The table collects calculated band gap and electron affinity for 12 films that contain lanthanum. The method was PBE, and the program SIESTA. The crystal structures had been relaxed beforehand with another method, PBEsol.

<table>
<tr><th>crystal</th><th>crystal structure</th><th>film</th><th>band gap (eV)</th><th>electron affinity (eV)</th></tr>
<tr><td>La2SO6(001)</td><td>C2/c</td><td>4.0 Å</td><td>4.8</td><td>0.35</td></tr>
<tr><td>La3YO6(11-20)</td><td>P3m1</td><td>5.8 Å</td><td>3.0</td><td>0.48</td></tr>
<tr><td>LaYO3(11-20)</td><td>P-3m1</td><td>5.7 Å</td><td>2.8</td><td>0.80</td></tr>
<tr><td>LaClO(100)</td><td>P4/nmm</td><td>10.2 Å</td><td>4.1</td><td>1.19</td></tr>
<tr><td>La2O3(0001)</td><td>P-3m1</td><td>12.1 Å</td><td>4.1</td><td>1.30</td></tr>
<tr><td>SrLaGaO4(100)</td><td>I4mm</td><td>9.6 Å</td><td>2.7</td><td>1.56</td></tr>
<tr><td>La2ScAlO6(11-20)</td><td>R-3</td><td>5.6 Å</td><td>4.0</td><td>1.72</td></tr>
<tr><td>KLaHf2O6(100)</td><td>I-42m</td><td>8.5 Å</td><td>3.6</td><td>1.99</td></tr>
<tr><td>La4H3N3(100)</td><td>P2/m</td><td>12.0 Å</td><td>1.4</td><td>2.18</td></tr>
<tr><td>NaLaS2(110)</td><td>I4_1/amd</td><td>6.1 Å</td><td>1.8</td><td>2.24</td></tr>
<tr><td>Ba2LaNbO6(010)</td><td>C2/m</td><td>9.1 Å</td><td>2.3</td><td>2.46</td></tr>
<tr><td>LaAlH6(11-20)</td><td>R-3m</td><td>12.9 Å</td><td>2.3</td><td>2.98</td></tr>
</table>

Crystals with a larger electron affinity mostly have a smaller band gap. The tendency has exceptions. One is La2O3(0001), which has a larger electron affinity than La3YO6(11-20) (1.30 eV against 0.48 eV) but a band gap of 4.1 eV, larger than the 3.0 eV of La3YO6(11-20). Another counter-example is provided by La2ScAlO6(11-20) and LaYO3(11-20). Of the two, La2ScAlO6(11-20) has the larger electron affinity (1.72 eV against 0.80 eV), but its band gap (4.0 eV) is larger than that of LaYO3(11-20) (2.8 eV).